## Calculated values of lattice parameter b and volume per atom for crystals of space group P2_1/m that contain sulfur

I ran rVV10 calculations in VASP 6.6.1 for 9 crystals of space group P2_1/m that contain sulfur, and the table gives the lattice parameter b and volume per atom that came out of them.

| crystal | b (Å) | volume per atom (Å³) |
|---|---|---|
| WSnTeS3 | 3.36 | 24.3 |
| TiS3 | 3.44 | 19.1 |
| Ge2TeS | 4.04 | 26.1 |
| Ge2SeS | 3.84 | 23.6 |
| WMoTeS3 | 3.31 | 20.8 |
| ZrS3 | 3.67 | 21.4 |
| ReWTeS3 | 3.26 | 20.6 |
| SnSeS | 3.85 | 25.4 |
| ThS3 | 4.20 | 26.1 |

On the whole, the volume per atom is larger where the lattice parameter b is larger, though not in every case. Compare TiS3 with WMoTeS3. Although TiS3 has the larger lattice parameter b, 3.44 Å against 3.31 Å, its volume per atom of 19.1 Å³ is smaller than that of WMoTeS3, 20.8 Å³.

I should add that such calculations leave open whether each of these crystals can be made. Some of them exist only on paper.